Calculated band gap, Fermi velocity and formation energy for a set of crystals of space group R3m that contain tellurium

The band gap, Fermi velocity and formation energy shown below for 9 crystals of space group R3m that contain tellurium were calculated with PBE, with every run done in VASP 6.6.1.

| crystal | band gap (eV) | mean Fermi velocity (×10⁵ m/s) | formation energy (eV/atom) |
|---|---|---|---|
| CrCdTe2 | 0.00 | 3.3 | -0.1254 |
| CrNiTe2 | 0.00 | 3.6 | 0.0545 |
| CuSbTe2 | 0.00 | 3.6 | 0.0810 |
| MgSnTeC | 0.00 | 2.9 | 0.2911 |
| YAuTe2 | 0.00 | 2.0 | -0.7467 |
| AuBiTeSe | 0.00 | 6.9 | -0.1058 |
| PdPtTe2 | 0.00 | 7.5 | -0.3072 |
| LiBTe2 | 0.00 | 3.3 | 0.0322 |
| BeCdTeSe | 0.00 | 5.4 | -0.1506 |

Set against the Fermi velocity, the formation energy of these crystals shows no evident trend. At the two ends of the formation energy range stand MgSnTeC, at the top with 0.2911 eV/atom, and YAuTe2, at the bottom with -0.7467 eV/atom.